### Computed mean nearest-neighbour distance and Young's modulus of crystals of space group Cm that contain sulfur

We run LAMMPS with Stillinger-Weber on 10 crystals of space group Cm that contain sulfur and report their calculated mean nearest-neighbour distance and Young's modulus in the table. The mean atomic mass does not come from the calculations but follows from the formula.

| crystal | mean nearest-neighbour distance (Å) | Young's modulus (GPa) | mean atomic mass (u) |
|---|---|---|---|
| Zn3Cd3SeS5 | 2.408 | 94 | 64.39 |
| Zn5CdTeSeS4 | 2.408 | 90 | 64.51 |
| ZnCd4S5 | 2.455 | 93 | 67.53 |
| Zn3HgTeS3 | 2.432 | 78 | 77.56 |
| Zn4Te2SeS | 2.468 | 87 | 78.47 |
| Zn3Cd3TeSe3S2 | 2.485 | 85 | 80.17 |
| Zn3CdTe2SeS | 2.491 | 78 | 84.35 |
| Zn2Cd2HgSe4S | 2.492 | 77 | 90.41 |
| Cd6Te2SeS3 | 2.591 | 75 | 92.07 |
| Zn4Cd4Te7S | 2.620 | 60 | 102.28 |

Of all entries, Zn3Cd3SeS5 has the highest Young's modulus, at 94 GPa, and Zn4Cd4Te7S has the lowest, at 60 GPa. A higher Young's modulus tends to go with a lower mean atomic mass in this set. One exception involves Zn3Cd3TeSe3S2 and Zn3HgTeS3. The Young's modulus of Zn3Cd3TeSe3S2 is higher (85 GPa against 78 GPa), but its mean atomic mass is higher (80.17 u against 77.56 u).

The calculations do not tell whether each of these crystals can actually be made. Some of them exist only on paper.